For 11 films with (10-10) faces, the density of states near the Fermi level and work function were calculated with vdW-DF-cx, using SIESTA. The results are given in the table below. Structural relaxation was done in advance with PBEsol, and these calculations start from the relaxed structures.

```
crystal,crystal structure,film,DOS within 0.2 eV of the Fermi level (states/eV per atom),work function (eV)
Mn2ZnO6(10-10),P-31m,12.4 Å,0.294,6.870
CrAg2O2(10-10),–,"10 Å, Ag at the surface",0.296,4.428
ZrTa2C3(10-10),P-3m1,8.3 Å,0.335,4.145
Zr2HfN3(10-10),P-3m1,8.3 Å,0.482,3.403
Al3Pt2(10-10),P-3m1,3.6 Å,0.534,4.460
VMoC2(10-10),R-3m,5.2 Å,0.606,4.298
RhPb(10-10),P6/mmm,11.4 Å,0.610,3.920
In3Ag2(10-10),P-3m1,4.1 Å,0.681,3.779
CaLi2(10-10),P6_3/mmc,10.6 Å,0.743,1.848
VCrSe2(10-10),P-3m1,6.3 Å,0.804,4.457
Ni(10-10),hcp,6.4 Å,1.937,4.850
```

At the upper end of the density of states near the Fermi level values is Ni(10-10), with 1.937 states/eV per atom. At the lower end is Mn2ZnO6(10-10), with 0.294 states/eV per atom. The density of states near the Fermi level does not follow the work function in any clear way across this set.